Density of states near the Fermi level and work function of films with (100) faces

We calculated the density of states near the Fermi level and work function of 9 films with (100) faces with PW91, using Quantum ESPRESSO, and collected the results in the table below. All structures had been relaxed with PBEsol before these calculations.

```
crystal            crystal structure                     film  DOS within 0.2 eV of the Fermi level (states/eV per atom)  work function (eV)
PtSi(100)                       Pnma                   11.2 Å                                                      0.279               5.011
RuB2(100)                       Pmmn                    4.3 Å                                                      0.445               4.937
InTlPd6(100)                       –   8 Å, Tl at the surface                                                      0.594               4.620
Ba3SrLa(100)                       –  11 Å, La at the surface                                                      1.730               2.634
Ba4Sr(100)                         –  11 Å, Ba at the surface                                                      1.348               2.339
CsKNF(100)                         –    7 Å, K at the surface                                                      0.911               1.458
In8Cu3Ag3Sn4(100)                  –  10 Å, Sn at the surface                                                      0.486               4.291
InPd3(100)                         –   8 Å, In at the surface                                                      0.546               4.679
TiCd(100)                     P4/nmm                   10.0 Å                                                      0.989               3.647
```

PtSi(100) has the largest work function in the table, at 5.011 eV. CsKNF(100) has the smallest work function, at 1.458 eV. As a rule, a larger work function comes with a lower density of states near the Fermi level here, with some exceptions. Ba3SrLa(100) and CsKNF(100) are an exception. Ba3SrLa(100) has a larger work function than CsKNF(100) (2.634 eV and 1.458 eV), but a higher density of states near the Fermi level (1.730 states/eV per atom and 0.911 states/eV per atom). Crystals that contain indium (3 of them) average 4.530 eV in work function, against 3.338 eV for the remainder.